I used GPAW 26.7.0 with PBE to calculate the mean nearest-neighbour distance, surface energy and electron affinity for 6 films with (110) faces. The table gives the values I obtained.

| crystal | crystal structure | film | mean nearest-neighbour distance (Å) | surface energy (J/m²) | electron affinity (eV) |
|---|---|---|---|---|---|
| Cs2CaZnBr6(110) | Fm-3m | 11.8 Å | 2.833 | 0.199 | 3.633 |
| AlAs(110) | zinc blende | 8.1 Å | 2.458 | 0.702 | 4.201 |
| AlP(110) | zinc blende | 15.5 Å | 2.366 | 0.900 | 4.457 |
| CdHgS2(110) | Pmn2_1 | 14.6 Å | 2.522 | 0.235 | 4.923 |
| Cd2As2O7(110) | C2/m | 11.1 Å | 1.818 | 0.350 | 5.401 |
| NaBr(110) | rock salt | 8.5 Å | 2.886 | 0.247 | 2.415 |

I found the largest electron affinity for Cd2As2O7(110), at 5.401 eV, while the smallest belongs to NaBr(110), at 2.415 eV. Crystals with a larger mean nearest-neighbour distance mostly have a smaller electron affinity, though this is a tendency and not a strict rule. I noticed at least one case that does not fit. With 2.522 Å, the mean nearest-neighbour distance of CdHgS2(110) is larger than the 2.458 Å of AlAs(110), but the electron affinity of CdHgS2(110) is larger, at 4.923 eV against 4.201 eV.